Listed are 8 crystals of three elements together with their energies of the first bright exciton. The numbers come from calculations with HSE06+BSE, run in VASP. Structures were relaxed with HSE06 first, and the properties were then calculated on those fixed structures with a different method. No calculation is behind the mean atomic mass. It is fixed by the composition given in the formula.

```
crystal	first bright exciton (eV)	mean atomic mass (u)
Li6NCl3 (P-3m1)	2.86	16.2
TiZnO3 (R3c)	4.20	32.2
RePbF6 (R-3m)	3.56	63.4
ScB3N4 (Amm2)	1.43	16.7
SnSiO4 (P312)	3.56	35.1
Li2MoO4 (spinel)	3.52	24.8
SbNO (I2_12_12_1)	2.25	50.6
SiPbO4 (I-4)	2.45	49.9
```

The energy of the first bright exciton does not appear to depend in any clear way on the mean atomic mass for these crystals. At 4.20 eV, TiZnO3 tops the table in energy of the first bright exciton, while ScB3N4 sits at the bottom with 1.43 eV.